Calculated values of effective hole mass, density and mean nearest-neighbour distance for crystals that contain niobium

This table collects calculated values of effective hole mass, density and mean nearest-neighbour distance for 7 crystals that contain niobium. The calculations used PBE as implemented in Quantum ESPRESSO 7.5. No calculation enters the mean atomic mass. It is derived from the formula of each crystal.

| crystal | hole mass (mₑ) | density (g/cm³) | mean atomic mass (u) | mean nearest-neighbour distance (Å) |
|---|---|---|---|---|
| TaNbS5 (Pmn2_1) | 1.0 | 3.206 | 62.0 | 2.267 |
| SrLi2TaNbO7 (P4/mmm) | 1.8 | 5.562 | 40.6 | 2.047 |
| NbTl3Se4 (I-43m) | 0.7 | 6.532 | 127.7 | 2.743 |
| LaNbPb2O6 (Pmm2) | 1.0 | 6.753 | 74.2 | 2.094 |
| NbFePb2O6 (Pmm2) | 3.3 | 7.431 | 65.9 | 1.993 |
| TaNbAg2O6 (R3) | 1.8 | 7.763 | 58.6 | 2.035 |
| TaNbN2 (Imm2) | 0.2 | 11.471 | 75.5 | 2.233 |

The mean nearest-neighbour distance mostly falls as the effective hole mass rises. Compare TaNbS5 with TaNbN2. The effective hole mass is 1.0 mₑ for TaNbS5 and 0.2 mₑ for TaNbN2. The mean nearest-neighbour distance, however, is 2.267 Å for TaNbS5 and 2.233 Å for TaNbN2, so it is larger for TaNbS5. Among these crystals, NbTl3Se4 reaches the largest mean nearest-neighbour distance. The crystal with the smallest mean nearest-neighbour distance is NbFePb2O6.

Such calculations cannot establish that all of these crystals can be made. Some of them have only been described on paper.